# Calculated formation energy and bulk modulus for crystals of space group Pmm2

This entry lists 10 crystals of space group Pmm2 together with their formation energy and bulk modulus, which I obtained from PET-MAD-S 1.6 calculations in UPET.

```
crystal     formation energy (eV/atom)  bulk modulus (GPa)
YSc2InN4                       -1.5645                 179
TaNb2VN4                       -1.3473                 299
Ca2Li2SbAs                     -1.0116                  40
Al3InSbP3                      -0.4753                  67
KLaAl2Ge2                      -0.4319                  56
TlCuSeS                        -0.3233                  62
Hg4TeSe3                       -0.2410                  43
AlInBiP                        -0.1912                  54
Ga2In2AsN3                     -0.1462                 122
TaNb3Sb4                       -0.1406                 116
```

TaNb3Sb4 has the highest formation energy in the table, -0.1406 eV/atom, and YSc2InN4 the lowest, -1.5645 eV/atom. As far as I can tell, the bulk modulus and the formation energy vary independently in this table. For the 3 entries that contain nitrogen, the mean formation energy comes to -1.0193 eV/atom, compared with -0.4021 eV/atom for all others.